Calculated surface energy and mean nearest-neighbour distance of films with (110) faces

Listed below are the surface energy and mean nearest-neighbour distance of 9 films with (110) faces, as calculated in LAMMPS with EAM.

| crystal | crystal structure | film | surface energy (J/m²) | mean nearest-neighbour distance (Å) |
|---|---|---|---|---|
| AuW(110) | CsCl type | 9.0 Å | 1.028 | 2.78 |
| TiTaAl8(110) | P2/m | 5.1 Å | 1.088 | 2.70 |
| ZrAg(110) | P4/nmm | 7.3 Å | 1.285 | 2.89 |
| FeNi5(110) | Pmmm | 8.0 Å | 1.626 | 2.45 |
| Fe2CoNi(110) | P4/mmm | 6.2 Å | 1.668 | 2.43 |
| FeNi(110) | P4/mmm | 7.1 Å | 1.697 | 2.50 |
| FeCo(110) | CsCl type | 5.9 Å | 1.757 | 2.43 |
| FeCoNiPt(110) | P4mm | 3.7 Å | 2.359 | 2.48 |
| Co(110) | fcc | 8.7 Å | 2.582 | 2.44 |

FeCo(110) and Co(110) have nearly the same mean nearest-neighbour distance (2.43 Å and 2.44 Å), yet their surface energy differs clearly (1.757 J/m² against 2.582 J/m²). On the whole, the surface energy is lower where the mean nearest-neighbour distance is larger.

The tendency does not hold for FeCoNiPt(110) and Fe2CoNi(110). The mean nearest-neighbour distance is 2.48 Å for FeCoNiPt(110) and 2.43 Å for Fe2CoNi(110), but the surface energy of FeCoNiPt(110), 2.359 J/m², is higher than the 1.668 J/m² of Fe2CoNi(110). A further exception is found for FeNi(110) and FeNi5(110). Although FeNi(110) has the larger mean nearest-neighbour distance (2.50 Å against 2.45 Å), its surface energy of 1.697 J/m² is higher than that of FeNi5(110), which is 1.626 J/m².